## Calculated gap between filled and empty levels and maximum atomic spin moment of point defects in crystals that contain chlorine

For 8 point defects in crystals that contain chlorine, I calculated the gap between filled and empty levels and maximum atomic spin moment with PBEsol in Quantum ESPRESSO 7.5. The results are in the table below.

```json
[
  {"crystal": "AgCl", "crystal structure": "rock salt", "defect": "Ni-doped, cell of 32 atoms", "gap between filled and empty levels (eV)": 0.00, "max. spin moment of an atom (μB)": 1.0},
  {"crystal": "CaCl2", "crystal structure": "fluorite", "defect": "Ca vacancy, cell of 23 atoms", "gap between filled and empty levels (eV)": 0.00, "max. spin moment of an atom (μB)": 0.0},
  {"crystal": "YClO", "crystal structure": "P4/nmm", "defect": "Se-doped, −1.5% biaxial strain in the (001) plane, cell of 24 atoms", "gap between filled and empty levels (eV)": 0.04, "max. spin moment of an atom (μB)": 0.5},
  {"crystal": "RbNiCl3", "crystal structure": "P6_3/mmc", "defect": "Cu-doped, cell of 30 atoms", "gap between filled and empty levels (eV)": 0.06, "max. spin moment of an atom (μB)": 1.4},
  {"crystal": "K2BrCl", "crystal structure": "R-3m", "defect": "Cl vacancy, cell of 27 atoms", "gap between filled and empty levels (eV)": 0.12, "max. spin moment of an atom (μB)": 0.0},
  {"crystal": "Cs2YAgCl6", "crystal structure": "Fm-3m", "defect": "Te-doped, cell of 30 atoms", "gap between filled and empty levels (eV)": 0.26, "max. spin moment of an atom (μB)": 0.3},
  {"crystal": "ZnCl2", "crystal structure": "I-42d", "defect": "Ag-doped, cell of 30 atoms", "gap between filled and empty levels (eV)": 0.29, "max. spin moment of an atom (μB)": 0.3},
  {"crystal": "CsCl", "crystal structure": "CsCl type", "defect": "Cl interstitial, cell of 33 atoms", "gap between filled and empty levels (eV)": 0.61, "max. spin moment of an atom (μB)": 0.4}
]
```

In this table, the gap between filled and empty levels and the maximum atomic spin moment do not appear to be related in any clear way.